### Table of maximum gap near the Fermi level and defect formation energy for argon interstitials

For 13 argon interstitials, we calculated the maximum gap near the Fermi level and defect formation energy with r2SCAN in VASP, and the results are listed in the table.

```
crystal,crystal structure,defect,max. gap near the Fermi level (eV),defect formation energy (eV)
ZnCd2Hg3Te3S3,Cm,"Ar interstitial, cell of 37 atoms",0.33,1.57
GaSb,zinc blende,"Ar interstitial, cell of 33 atoms",0.38,3.31
AlIn2P3,P3m1,"Ar interstitial, cell of 25 atoms",0.43,4.73
AlIn4As4P,Cm,"Ar interstitial, cell of 31 atoms",0.63,3.43
SiGe,wurtzite,"Ar interstitial, cell of 37 atoms",0.64,4.63
KMgBi,P4/nmm,"Ar interstitial, cell of 25 atoms",1.00,1.16
Zn4TeSe2S,I-42m,"Ar interstitial, cell of 33 atoms",1.34,3.92
Sc3AlN4,P-43m,"Ar interstitial, cell of 33 atoms",1.74,5.74
KBiS2,R-3m,"Ar interstitial, cell of 29 atoms",1.85,2.27
AlInP2,P-4m2,"Ar interstitial, cell of 33 atoms",1.86,5.02
La3AgSiS7,P6_3,"Ar interstitial, cell of 25 atoms",2.34,3.02
LaNbO4,I4_1/a,"Ar interstitial, cell of 25 atoms",3.87,4.91
Si5GeN8,Pm,"Ar interstitial, cell of 29 atoms",4.56,3.29
```

The largest maximum gap near the Fermi level in the table belongs to the Ar interstitial in Si5GeN8, at 4.56 eV, and the smallest to the Ar interstitial in ZnCd2Hg3Te3S3, at 0.33 eV. For this set of crystals, maximum gap near the Fermi level and defect formation energy appear to be unrelated. The maximum gap near the Fermi level hardly differs between the Ar interstitial in KBiS2 (1.85 eV) and the Ar interstitial in AlInP2 (1.86 eV). The defect formation energy, on the other hand, does: 2.27 eV against 5.02 eV. Among the crystals that contain silicon, of which there are 3, the maximum gap near the Fermi level averages 2.51 eV. The rest of the table averages 1.34 eV.

The defects are neutral, and their energies are for atoms exchanged with the pure elements.